The following table gives mean nearest-neighbour distance and formation energy for 9 crystals that contain tin. The values were obtained from AM05 calculations performed with VASP.

| crystal | structure | mean nearest-neighbour distance (Å) | formation energy (eV/atom) |
|---|---|---|---|
| Sn2SeS | P4/mmm | 2.93 | -0.39 |
| Sn2Bi2Se5 | Cm | 2.82 | -0.38 |
| ScAuSn | half-Heusler | 2.78 | -0.80 |
| Ge3SnSe4 | C2/m | 2.76 | -0.27 |
| Sn2Sb2Se5 | Cm | 2.76 | -0.31 |
| AlCuSn | I4mm | 2.68 | 0.07 |
| Cu5AuSn6 | P-3m1 | 2.60 | -0.09 |
| In2Ni3Sn | P6/mmm | 2.59 | -0.25 |
| Ru2Os2GeSn3 | P1 | 2.56 | 0.10 |

In terms of formation energy, Ru2Os2GeSn3 (0.10 eV/atom) and ScAuSn (-0.80 eV/atom) mark the two ends of the range. The table shows formation energy and mean nearest-neighbour distance moving in opposite directions: where the formation energy is higher, the mean nearest-neighbour distance is mostly smaller. AlCuSn and In2Ni3Sn run against this tendency. The formation energy of AlCuSn is higher (0.07 eV/atom against -0.25 eV/atom), yet its mean nearest-neighbour distance is larger (2.68 Å against 2.59 Å).